### Defect formation energy, gap between filled and empty levels, maximum shift of a host atom and outward shift of the neighbours for a set of point defects in crystals that contain sulfur

The following table collects calculated values of the defect formation energy, gap between filled and empty levels, maximum shift of a host atom and outward shift of the neighbours for 7 point defects in crystals that contain sulfur. Each value was obtained with r2SCAN+rVV10, as implemented in VASP.

| crystal | crystal structure | defect | defect formation energy (eV) | gap between filled and empty levels (eV) | max. shift of a host atom (Å) | mean outward shift of neighbours (Å) |
|---|---|---|---|---|---|---|
| ZrSnS4 | P2/m | Sn-on-S antisite (next to 2 Sn and 1 Zr), cell of 24 atoms | 1.46 | 0.02 | 0.56 | 0.068 |
| MoSeS | P-6m2 | S vacancy, cell of 23 atoms | 3.56 | 0.11 | 0.06 | −0.018 |
| W2Te2SeS | P3m1 | S-on-Se antisite, cell of 24 atoms | −0.44 | 0.57 | 0.03 | −0.030 |
| ZrPtTeS3 | P3m1 | S-on-Te antisite, cell of 24 atoms | −0.41 | 0.40 | 0.15 | −0.051 |
| WSeS | P-6m2 | W-on-S antisite, cell of 24 atoms | 6.58 | 0.05 | 0.08 | −0.070 |
| Mo2TeSe2S | P3m1 | Te vacancy, cell of 23 atoms | 2.01 | 0.52 | 0.10 | −0.076 |
| WTeS | P-6m2 | W-on-Te antisite (site 2 of 2), cell of 36 atoms | 4.00 | 0.00 | 0.17 | −0.171 |

The gap between filled and empty levels and the maximum shift of a host atom tend to move in opposite directions. The tendency does not hold for the S-on-Te antisite in ZrPtTeS3 and the W-on-S antisite in WSeS. Of the two, the S-on-Te antisite in ZrPtTeS3 has the larger gap between filled and empty levels, at 0.40 eV compared with 0.05 eV. Its maximum shift of a host atom, however, is larger: 0.15 Å compared with 0.08 Å. The gap between filled and empty levels ranges from 0.00 eV for the W-on-Te antisite in WTeS to 0.57 eV for the S-on-Se antisite in W2Te2SeS. Only neutral defects are considered. The energies assume that atoms are exchanged with the pure elements.